# Point defects in crystals that contain carbon: calculated maximum shift of a host atom, defect formation energy and outward shift of the neighbours

For 9 point defects in crystals that contain carbon, the table shows the maximum shift of a host atom, defect formation energy and outward shift of the neighbours. These were obtained from PET-OMat-S calculations in UPET 0.3.1.

| crystal | crystal structure | defect | max. shift of a host atom (Å) | defect formation energy (eV) | mean outward shift of neighbours (Å) |
|---|---|---|---|---|---|
| Si2GeC | Cm | Si-on-C antisite, +2% biaxial strain in the (10-10) plane, cell of 32 atoms | 0.313 | −0.874 | 0.307 |
| Ti6CN5 | C2/m | N vacancy (site 3 of 3), cell of 23 atoms | 0.070 | 2.741 | 0.065 |
| Si4GeC3 | P-43m | Ge-on-Si antisite, cell of 32 atoms | 0.084 | 0.799 | 0.080 |
| NbMoCN | P3m1 | N vacancy, cell of 35 atoms | 0.103 | 2.212 | 0.069 |
| NbSiC2 | P3m1 | Si vacancy (site 2 of 2), cell of 31 atoms | 0.322 | 5.402 | 0.286 |
| Hf3TiC4 | C2/m | Hf-on-Ti antisite, cell of 32 atoms | 0.043 | −0.442 | 0.040 |
| TaWC | P3m1 | W-on-Ta antisite, cell of 27 atoms | 0.019 | 1.001 | 0.006 |
| HfTiCN | R3m | Ti vacancy, cell of 27 atoms | 0.117 | 5.229 | 0.104 |
| Nb2C | Pnma | C vacancy, cell of 23 atoms | 0.091 | 2.528 | 0.032 |

The outward shift of the neighbours of the Si-on-C antisite in Si2GeC is 0.307 Å, the largest in the table. The outward shift of the neighbours of the W-on-Ta antisite in TaWC is 0.006 Å, the smallest. Most crystals with a larger maximum shift of a host atom also have a larger outward shift of the neighbours. The rule is not strict. The tendency fails for the C vacancy in Nb2C and the N vacancy in Ti6CN5. Of the two, the C vacancy in Nb2C has the larger maximum shift of a host atom, with 0.091 Å against 0.070 Å. But the outward shift of the neighbours of the C vacancy in Nb2C is smaller: 0.032 Å against 0.065 Å. If only the 3 crystals that contain silicon are counted, the mean outward shift of the neighbours is 0.224 Å. The other crystals give a mean of 0.053 Å. The defect energies assume exchange of atoms with the pure elements. The defects are neutral.